Calculated ionisation energy and band gap of films with (11-20) faces

Here we look at 9 films with (11-20) faces. Their ionisation energy and band gap were calculated with HSE06, using VASP 6.6.1, and are collected in the table. The structures were not relaxed with the same method: that step was done earlier with PBE.

```
crystal            crystal structure                    film  ionisation energy (eV)  band gap (eV)
PbAs2O6(11-20)                 P-31m                   7.5 Å                     8.3          4.375
Na3I2Cl(11-20)                 P-3m1                   6.6 Å                     6.3          4.080
Mg2ZnCdO4(11-20)                 R3m                   4.7 Å                     6.2          2.430
GaAlAs2(11-20)                   R3m                   8.1 Å                     5.6          1.765
RhAgO2(11-20)                   R-3m                   9.3 Å                     5.4          1.338
Ga2InSbAs2(11-20)               P3m1                  10.7 Å                     5.2          1.306
GaIn2Sb2As(11-20)               P3m1                   6.7 Å                     5.1          0.879
ScAlN2(11-20)                      –  9 Å, Al at the surface                     4.4          2.183
Cs2O(11-20)                     R-3m                   4.3 Å                     2.7          1.482
```

- On the whole, a larger band gap goes with a higher ionisation energy in this table.
- Check ScAlN2(11-20) and RhAgO2(11-20) for yourself. ScAlN2(11-20) has the larger band gap (2.183 eV, against 1.338 eV for RhAgO2(11-20)), yet its ionisation energy (4.4 eV) is lower than that of RhAgO2(11-20) (5.4 eV).
- Likewise, Cs2O(11-20) and Ga2InSbAs2(11-20) do not follow the tendency. For Cs2O(11-20) we find a band gap of 1.482 eV and an ionisation energy of 2.7 eV, for Ga2InSbAs2(11-20) a band gap of 1.306 eV and an ionisation energy of 5.2 eV. So Cs2O(11-20) has the larger band gap, while its ionisation energy is lower.
- The ionisation energy ranges from 2.7 eV for Cs2O(11-20) up to 8.3 eV for PbAs2O6(11-20).